## Crystals that contain tellurium and their density, band gap and mean nearest-neighbour distance

The table lists the density, band gap and mean nearest-neighbour distance of 16 crystals that contain tellurium. All values were calculated with r2SCAN+D3(BJ) in GPAW.

| crystal | density (g/cm³) | band gap (eV) | mean nearest-neighbour distance (Å) |
|---|---|---|---|
| HfPt3Te4Se4 (P3m1) | 8.93 | 0.0 | 2.5922 |
| HfPtTe4 (P2/m) | 8.50 | 0.0 | 2.7525 |
| TiPtTe4 (P2/m) | 7.83 | 0.0 | 2.7142 |
| HgTe (wurtzite) | 7.79 | 0.0 | 2.8308 |
| ReMo3Te4S4 (Pm) | 7.26 | 0.0 | 2.5156 |
| NbRhTe2Se2 (Pm) | 7.05 | 0.0 | 2.5781 |
| BiTeI (P3m1) | 6.67 | 1.5 | 3.1171 |
| Y2Bi2Te3Se3 (Cm) | 6.47 | 1.2 | 2.9235 |
| Sb8TeSe3 (P3m1) | 6.46 | 0.0 | 2.8901 |
| ZrTiTe4 (P2/m) | 6.29 | 0.0 | 2.8013 |
| ZrSiTe (P4/nmm) | 6.15 | 0.0 | 2.7734 |
| GaSbTeSe2 (P3m1) | 6.11 | 0.0 | 2.7603 |
| CdCu2SiTe4 (I-42m) | 5.89 | 0.8 | 2.5788 |
| TeI (Aea2) | 5.57 | 1.1 | 2.8776 |
| SrTe (rock salt) | 4.83 | 2.1 | 3.3325 |
| K2Te (antifluorite) | 2.58 | 2.7 | 3.5056 |

Of all crystals here, K2Te has the largest mean nearest-neighbour distance, with 3.5056 Å. At the other end is ReMo3Te4S4, with 2.5156 Å. The mean nearest-neighbour distance and the band gap tend to rise together. A larger mean nearest-neighbour distance usually goes with a larger band gap. HgTe and CdCu2SiTe4 break the pattern. The mean nearest-neighbour distance is 2.8308 Å for HgTe and 2.5788 Å for CdCu2SiTe4. The band gap is 0.0 eV for HgTe and 0.8 eV for CdCu2SiTe4, so that of HgTe is smaller. The mean nearest-neighbour distance of Y2Bi2Te3Se3 (2.9235 Å) is close to that of Sb8TeSe3 (2.8901 Å). The band gap is not. It is 1.2 eV for Y2Bi2Te3Se3 and 0.0 eV for Sb8TeSe3.